# Calculated density and transverse speed of sound of crystals of space group R3c

For 9 crystals of space group R3c, we calculated the density and transverse speed of sound with SevenNet-l3i5, using SevenNet. The results are collected in the table below.

| crystal | density (g/cm³) | transverse speed of sound (km/s) |
|---|---|---|
| ScAlO3 | 4.0 | 4.92 |
| AlGaO3 | 5.1 | 4.60 |
| ScInO3 | 5.5 | 3.43 |
| YGaO3 | 5.8 | 3.25 |
| YTiO3 | 5.0 | 3.13 |
| HfMnO3 | 7.6 | 3.03 |
| CoNiO3 | 6.0 | 2.52 |
| RuBiO3 | 9.3 | 2.07 |
| Au3AsSe3 | 8.7 | 1.06 |

As a rule, the transverse speed of sound tends to be lower where the density is higher. Compare ScInO3 and YTiO3: ScInO3 has a higher density, 5.5 g/cm³ against 5.0 g/cm³, and still its transverse speed of sound of 3.43 km/s is higher than the 3.13 km/s of YTiO3. The highest density belongs to RuBiO3, at 9.3 g/cm³. The lowest belongs to ScAlO3, at 4.0 g/cm³.